**Elastic constant C12, formation energy and density of crystals that contain tungsten, a worked exercise**

Consider the following 11 crystals that contain tungsten. Their elastic constant C12, formation energy and density were calculated using the unnamed code at the PBEsol level, and the results are given in the table. We should add that the mean atomic mass comes from the formula of each crystal rather than from the calculations.

| crystal | structure | mean atomic mass (u) | C12 (GPa) | formation energy (eV/atom) | density (g/cm³) |
|---|---|---|---|---|---|
| Al10WMo | P312 | 45.8 | 67 | −0.20 | 5.02 |
| TiAl5WMo | P4/mmm | 57.8 | 157 | −0.18 | 6.30 |
| Ti2WSi2 | P4/mbm | 67.1 | 141 | −0.74 | 7.73 |
| Al2CoW | P4/mmm | 74.2 | 76 | −0.25 | 9.36 |
| WMo7N8 | P3m1 | 60.5 | 209 | −0.58 | 10.20 |
| AlRuWC | P-6m2 | 81.0 | 160 | 0.04 | 11.11 |
| WSiGe | P3_212 | 94.9 | 86 | −0.13 | 11.17 |
| TiAlIrW | F-43m | 112.7 | 190 | −0.35 | 12.87 |
| W3P2C | R32 | 104.2 | 188 | −0.22 | 13.35 |
| TaRhWMo | F-43m | 140.9 | 241 | −0.04 | 15.07 |
| Ta5W4Mo | P4/mmm | 173.6 | 194 | −0.12 | 17.51 |

- The elastic constant C12 and the density broadly rise together: the crystals with a higher elastic constant C12 are, for the most part, those with a higher density.
- Compare WMo7N8 with W3P2C. The elastic constant C12 of WMo7N8 is higher (209 GPa against 188 GPa), while its density is lower (10.20 g/cm³ against 13.35 g/cm³).
- At one end of the range of elastic constants C12 stands TaRhWMo, with 241 GPa. At the other end is Al10WMo, with 67 GPa.